Table of mean nearest-neighbour distance, band gap and minimum optical phonon frequency: crystals of space group Pmc2_1 that contain oxygen

For 9 crystals of space group Pmc2_1 that contain oxygen, VASP calculations at the PBEsol level give the mean nearest-neighbour distance, band gap and minimum optical phonon frequency shown below.

```
crystal,mean nearest-neighbour distance (Å),band gap (eV),min. optical phonon at Γ (cm⁻¹)
HfTiO4,1.891,2.752,31
TiSiO4,1.683,3.728,37
ZnCdO2,2.025,0.000,52
ZnGeO2,1.889,2.089,60
AlCdNO,1.923,0.774,67
MgZnO2,1.968,2.020,98
ZnAlNO,1.867,1.918,102
ZnGaNO,1.919,1.180,106
CaAlNO,1.942,1.824,125
```

The mean nearest-neighbour distance is mostly smaller where the band gap is larger. Compare MgZnO2 with ZnGaNO. With 2.020 eV, MgZnO2 has the larger band gap (against 1.180 eV), yet its mean nearest-neighbour distance of 1.968 Å is larger than the 1.919 Å of ZnGaNO. Of all entries, ZnCdO2 has the largest mean nearest-neighbour distance (2.025 Å) and TiSiO4 the smallest (1.683 Å).